Calculations with LAK in VASP were carried out for 13 crystals that contain oxygen, and the resulting densities of states near the Fermi level are collected below. Relaxation of the structures had been carried out beforehand with PBE. Unlike the other values, the mean atomic mass was not calculated but taken from the formula.

| crystal | structure | DOS within 0.2 eV of the Fermi level (states/eV per atom) | mean atomic mass (u) |
|---|---|---|---|
| HfNbO4 | Cmmm | 0.41 | 55.9 |
| Sr2NbBiO6 | P4/mmm | 0.13 | 57.3 |
| Al2TlCuO4 | P-6m2 | 0.13 | 48.2 |
| Sr2TiNbO6 | P4/mmm | 0.21 | 41.2 |
| TiNbO4 | I-4m2 | 0.39 | 34.1 |
| HfNbO4 | P-4m2 | 0.68 | 55.9 |
| In2O | Pn-3m | 0.40 | 81.9 |
| Mn2O3 | R-3c | 0.43 | 31.6 |
| TiWO4 | Cmmm | 0.61 | 49.3 |
| ZrNbPb2O6 | Fm-3m | 0.39 | 69.5 |
| TiNbPb2O6 | P4/mmm | 0.22 | 65.1 |
| BiVO4 | P-4m2 | 0.25 | 54.0 |
| PrTiSO2 | P4/mmm | 0.80 | 50.6 |

A clear connection between the mean atomic mass and the density of states near the Fermi level is not apparent in these data.